**Table of maximum zone-centre phonon frequency without LO shift and minimum optical phonon frequency for crystals of four elements**

UPET calculations with PET-OMAD-S gave the maximum zone-centre phonon frequency without LO shift and minimum optical phonon frequency of the 7 crystals of four elements tabulated below.

```
crystal,"max. phonon at Γ, no LO shift (cm⁻¹)",min. optical phonon at Γ (cm⁻¹)
TiAlRuW (F-43m),331,88.0
Ga4SbAs2P (I-42m),347,74.4
TaAlCoRu (P4mm),379,147.3
Ga3B3Sb4As2 (Cm),577,51.7
Na2Mg2CS (Pmm2),620,-107.2
CsRbW4N12 (F-43m),859,-223.4
ZnH4SeN2 (P2_1),3308,57.4
```

As a rule, the maximum zone-centre phonon frequency without LO shift is lower where the minimum optical phonon frequency is higher. ZnH4SeN2 is an exception: its minimum optical phonon frequency is higher than that of Na2Mg2CS (57.4 cm⁻¹ against -107.2 cm⁻¹), yet its maximum zone-centre phonon frequency without LO shift is higher (3308 cm⁻¹ against 620 cm⁻¹). The highest minimum optical phonon frequency belongs to TaAlCoRu (147.3 cm⁻¹), the lowest minimum optical phonon frequency to CsRbW4N12 (-223.4 cm⁻¹). A negative phonon frequency in the table represents an imaginary mode, so the structure is unstable in its present form.